Calculated values of maximum shift of a host atom and density of states near the Fermi level for point defects in crystals that contain arsenic

The table below lists the maximum shift of a host atom and density of states near the Fermi level of 8 point defects in crystals that contain arsenic, as they were calculated with PBEsol in VASP 6.6.1.

| crystal | crystal structure | defect | max. shift of a host atom (Å) | DOS within 0.4 eV of the Fermi level (states/eV per atom) |
|---|---|---|---|---|
| Sr2Sc2As2C | P-6m2 | C vacancy, cell of 27 atoms | 0.3 | 0.50 |
| Na2ZnFeAs2 | P-4m2 | Fe-on-As antisite, cell of 24 atoms | 0.1 | 0.61 |
| BaRu2As2 | I4/mmm | Ru vacancy, cell of 24 atoms | 0.2 | 0.48 |
| Al2Ga3Sb4As | R3m | Sb-on-Al antisite (next to 1 As and 3 Sb), cell of 30 atoms | 0.7 | 0.12 |
| BaPd2As2 | P4/mmm | Ba interstitial, cell of 31 atoms | 0.7 | 0.40 |
| Al3InAsN3 | P3m1 | As-on-Al antisite (next to 1 N), +3% biaxial strain in the (0001) plane, cell of 32 atoms | 1.2 | 0.08 |
| LiMnAs | P4/nmm | Mn-on-Li antisite, cell of 24 atoms | 0.1 | 0.40 |
| GaIn2SbAs2 | P3m1 | Sb vacancy, cell of 23 atoms | 0.5 | 0.18 |

The values of the density of states near the Fermi level spanned the range between the As-on-Al antisite in Al3InAsN3, with 0.08 states/eV per atom, and the Fe-on-As antisite in Na2ZnFeAs2, with 0.61 states/eV per atom. Where the maximum shift of a host atom was larger, the density of states near the Fermi level was mostly lower. One exception was the C vacancy in Sr2Sc2As2C: its maximum shift of a host atom was larger than that of the Mn-on-Li antisite in LiMnAs (0.3 Å against 0.1 Å), yet its density of states near the Fermi level, 0.50 states/eV per atom, was higher than the 0.40 states/eV per atom of the Mn-on-Li antisite in LiMnAs.